# Band gap, effective electron mass and effective hole mass across single layers

The table collects LDA (VWN) results from FLEUR MaX-R8.1 for the band gap, effective electron mass and effective hole mass of 10 single layers. All crystal structures are relaxed beforehand with PBE+D3(BJ).

| crystal | band gap (eV) | electron mass (mₑ) | hole mass (mₑ) |
|---|---|---|---|
| ZrSe2 | 0.30 | 0.32 | 0.16 |
| In2TeSe | 1.01 | 0.16 | 0.21 |
| Sb2Te3 | 0.70 | 0.09 | 0.22 |
| WS2 | 1.91 | 0.31 | 0.42 |
| SnS2 | 1.39 | 0.37 | 0.44 |
| MgI2 | 3.49 | 0.39 | 0.56 |
| MoS2 | 1.78 | 0.46 | 0.57 |
| Bi2TeSe2 | 1.07 | 0.09 | 0.67 |
| CaClF | 3.28 | 0.84 | 1.43 |
| ZrNCl | 1.87 | 0.58 | 3.54 |

The 3 crystals that contain tellurium have a mean effective electron mass of 0.11 mₑ, and the others one of 0.47 mₑ. A larger effective electron mass largely goes together with a larger band gap, though not for every pair of crystals. The tendency does not hold for ZrSe2 and Bi2TeSe2. With an effective electron mass of 0.32 mₑ, ZrSe2 exceeds Bi2TeSe2 (0.09 mₑ) in this respect, but its band gap of 0.30 eV is smaller than that of Bi2TeSe2, which is 1.07 eV. SnS2 also departs from the trend. It has the larger effective electron mass (0.37 mₑ against 0.31 mₑ for WS2), yet its band gap is smaller (1.39 eV against 1.91 eV).